The following table reports calculated mean nearest-neighbour distance and surface energy for 15 films that contain molybdenum. The calculations were made with MACE-MPA-0, and MACE was used throughout.

```
crystal        crystal structure    film  mean nearest-neighbour distance (Å)  surface energy (J/m²)
NbWMo(010)                  Fmm2   9.0 Å                                2.724                   2.79
Cs2MoCl6(111)              Fm-3m  18.4 Å                                2.709                   0.05
Nb2WMo2(101)              I4/mmm  12.6 Å                                2.701                   2.95
TiNbMo2(010)                Imm2   8.9 Å                                2.683                   2.42
TiMo5(101)                P4/mmm  12.0 Å                                2.650                   3.07
Cr2MoGe6(001)               C222  20.0 Å                                2.616                   0.77
CrAlMo(110)                 I4mm   8.7 Å                                2.527                   2.07
GaMo4Se8(001)              F-43m  10.1 Å                                2.468                   0.38
MoP4(001)                   C2/c  11.0 Å                                2.232                   0.93
WMo2C3(11-20)              P-6m2   8.6 Å                                2.130                   3.55
Mo2C(010)                   Pbcn   9.1 Å                                2.079                   2.95
HfMoN2(11-20)              P-6m2   4.5 Å                                2.075                   1.35
TaMoN2(100)                 Imm2   5.8 Å                                2.063                   2.08
Ti3MoN2(010)                Imm2   8.3 Å                                2.014                   1.94
MoSiC2(11-20)               P3m1   6.2 Å                                1.881                   2.07
```

The surface energy ranges from 0.05 J/m² for Cs2MoCl6(111) to 3.55 J/m² for WMo2C3(11-20). No clear relation between the mean nearest-neighbour distance and the surface energy can be discerned in this table. A mean surface energy of 3.10 J/m² is found for the 3 crystals that contain tungsten, and one of 1.67 J/m² for all other crystals in the table.